## Films that contain indium, computed density of states near the Fermi level and work function

Below are density of states near the Fermi level and work function of 14 films that contain indium. The values come from r2SCAN calculations run in VASP. Structures were relaxed beforehand with PBE.

```
crystal	crystal structure	film	DOS within 0.2 eV of the Fermi level (states/eV per atom)	work function (eV)
InAg3(100)	C2/m	15.1 Å	0.28	4.252
In6Sb5P(10-10)	P-3m1	7.3 Å	0.34	4.254
Ga2InAg3(100)	–	7 Å, Ga at the surface	0.34	4.408
Ga2InAu2(0001)	P6_3/mmc	6.6 Å	0.38	4.178
InAg2(11-20)	R-3m	4.7 Å	0.46	4.390
In3Ni2(0001)	P-3m1	10.7 Å	0.48	4.220
LuInAu2(110)	Heusler	7.4 Å	0.51	4.101
In2Ni3Sb2(001)	C2/m	15.4 Å	0.54	4.494
InAg3Sn2(100)	–	7 Å, Sn at the surface	0.55	4.267
InAg(11-20)	WC type	4.9 Å	0.55	4.339
LiInAg2(110)	Heusler	4.7 Å	0.59	3.741
ScInCu2(110)	Heusler	4.5 Å	0.70	4.109
InNi2Bi(100)	Pmn2_1	6.1 Å	0.73	4.427
La2InNi2(101)	P4/mbm	5.2 Å	0.88	2.587
```

Sorting by work function gives no recognisable pattern in density of states near the Fermi level. Averaged over the 4 crystals that contain nickel, density of states near the Fermi level is 0.66 states/eV per atom. Over the remaining crystals it is 0.47 states/eV per atom. Similar work function does not mean similar density of states near the Fermi level. Ga2InAu2(0001): 4.178 eV, 0.38 states/eV per atom. ScInCu2(110): 4.109 eV, 0.70 states/eV per atom.